# Calculated band gap, effective electron mass, formation energy and mean nearest-neighbour distance of crystals of four elements

For 9 crystals of four elements, the band gap, effective electron mass, formation energy and mean nearest-neighbour distance were computed with PBEsol in VASP 6.6.1, and the results appear in the table.

```
crystal             band gap (eV)  electron mass (mₑ)  formation energy (eV/atom)  mean nearest-neighbour distance (Å)
NaAsBrN (R3m)               1.063               0.515                     -0.2444                                2.428
NaAl2AgTe4 (I-4)            1.441               0.146                     -0.4333                                2.688
CdBiS2I (C2/m)              1.504               0.274                     -0.5428                                2.663
ZrSi3Ge2N8 (Pm)             2.406               0.493                     -0.8679                                1.778
Mg8Te3Se4S (R-3m)           0.611               0.250                     -1.0762                                2.769
Cs2Ge2BrCl5 (Cmmm)          0.499               0.108                     -1.3617                                2.836
LaAlBi2O6 (R3)              2.779               0.876                     -2.1909                                2.072
Mg2AlIn3O8 (R-3m)           2.110               0.269                     -2.2065                                2.010
LaLuSc2O6 (Pm)              3.293               1.330                     -3.5006                                2.118
```

The effective electron mass and the band gap tended to go up together in this table. The tendency did not hold for NaAsBrN and Mg2AlIn3O8. Although NaAsBrN had the larger effective electron mass, 0.515 mₑ against 0.269 mₑ, its band gap was smaller (1.063 eV against 2.110 eV). Among the 3 crystals that contain oxygen, the effective electron mass averaged 0.825 mₑ, against 0.298 mₑ among the rest.

With PBEsol, band gaps usually come out smaller than the measured ones.